All entries are calculated values: the density, density of states near the Fermi level, c-axis product of resistivity and mean free path and mean nearest-neighbour distance of 11 crystals that contain nickel, computed with r2SCAN using the unnamed plane-wave code.

| crystal | density (g/cm³) | DOS within 0.2 eV of the Fermi level (states/eV per atom) | c-axis product of resistivity and mean free path (×10⁻¹⁶ Ω m²) | mean nearest-neighbour distance (Å) |
|---|---|---|---|---|
| NiAuSn4 (P4/mmm) | 8.91 | 0.4 | 11.45 | 2.7626 |
| In4NiAu (P4/mmm) | 9.21 | 0.4 | 12.08 | 2.7059 |
| NiCu2Ag (P4/mmm) | 9.68 | 0.5 | 8.52 | 2.5961 |
| In2Ni3Au (P6/mmm) | 10.05 | 0.8 | 7.36 | 2.5909 |
| NiTe2 (CdI2 type) | 7.46 | 0.5 | 15.81 | 2.5818 |
| NiCuSn2 (P-3m1) | 8.43 | 0.4 | 12.23 | 2.5703 |
| NiRu (R-3m) | 10.91 | 1.2 | 5.02 | 2.5650 |
| Al3NiRu2 (P4/mmm) | 7.38 | 0.5 | 17.16 | 2.5421 |
| Al3NiRh2 (P4/mmm) | 7.50 | 0.4 | 11.96 | 2.5369 |
| CoNiGe2 (P4/mmm) | 8.79 | 0.4 | 10.18 | 2.5234 |
| ZnNiCu2 (P4/mmm) | 9.06 | 0.3 | 18.77 | 2.5078 |

With 18.77 ×10⁻¹⁶ Ω m², ZnNiCu2 has the largest c-axis product of resistivity and mean free path of all entries, whereas the c-axis product of resistivity and mean free path of NiRu, 5.02 ×10⁻¹⁶ Ω m², is the smallest. C-axis product of resistivity and mean free path and density are negatively correlated in this set: crystals whose c-axis product of resistivity and mean free path is larger mostly have a lower density. One exception concerns ZnNiCu2 and Al3NiRh2. The c-axis product of resistivity and mean free path is larger for ZnNiCu2 (18.77 ×10⁻¹⁶ Ω m²) than for Al3NiRh2 (11.96 ×10⁻¹⁶ Ω m²), whereas the density is higher for ZnNiCu2 (9.06 g/cm³) than for Al3NiRh2 (7.50 g/cm³). The tendency is also not followed by In4NiAu relative to CoNiGe2. The c-axis product of resistivity and mean free path is larger for In4NiAu (12.08 ×10⁻¹⁶ Ω m²) than for CoNiGe2 (10.18 ×10⁻¹⁶ Ω m²), whereas the density is higher for In4NiAu (9.21 g/cm³) than for CoNiGe2 (8.79 g/cm³).